For 17 crystals that contain iridium, the density and mean nearest-neighbour distance were calculated with PBE, using SIESTA, and are listed below. The mean atomic mass is taken from the formula, not calculated. Measured volumes are usually slightly smaller than those from PBE, so the calculated densities are slightly low.

```
crystal                density (g/cm³)  mean atomic mass (u)  mean nearest-neighbour distance (Å)
CoNi2IrSi8 (Cm)                   5.90                 49.43                               2.3479
LuIr3B2 (P6/mmm)                 15.97                128.88                               2.3705
Mn6NiIr (P-6m2)                  10.70                 72.57                               2.4340
LaIr3SiGe (P-6m2)                12.80                136.05                               2.6246
VIr3 (Cu3Au type)                18.52                156.90                               2.7096
IrMoSi (half-Heusler)            10.41                105.42                               2.5399
CoNiIrSi6 (Imm2)                  6.28                 53.15                               2.3511
ZnIr3N (Pm-3m)                   16.03                131.21                               2.2096
Nb3Ir (Pm-3n)                    11.35                117.73                               2.6585
CoNi6IrSi4Ge4 (Pm)                7.85                 62.89                               2.3455
Ni3IrSi8 (R-3m)                   5.82                 49.41                               2.3694
LiGa2Ir (Heusler)                 9.81                 84.65                               2.6505
PdIr5SiGe2 (Amm2)                15.24                137.87                               2.4644
NiIrSi2 (Pm)                      9.38                 76.77                               2.3576
NiIrSi2 (Pmm2)                    9.92                 76.77                               2.3836
Al9CuAgIr (P4mm)                  5.39                 50.54                               2.7567
NiIr4Si10 (I4/m)                  8.03                 73.89                               2.4185
```

As a tendency, the crystals with the higher mean atomic masses also have the higher densities. Compared with Mn6NiIr, LiGa2Ir has a higher mean atomic mass (84.65 u against 72.57 u) but a density that is lower (9.81 g/cm³ against 10.70 g/cm³). This pair runs against the tendency. Although the atoms of LiGa2Ir are heavier than those of Mn6NiIr, LiGa2Ir is the less dense crystal. The reason is the volume per atom, 14.3 Å³ for LiGa2Ir and 11.3 Å³ for Mn6NiIr. Density is mean atomic mass divided by this volume. Averaged over the 8 crystals that contain nickel, the density is 7.99 g/cm³. For the remaining crystals it is 12.84 g/cm³. The density ranges from 5.39 g/cm³ for Al9CuAgIr to 18.52 g/cm³ for VIr3.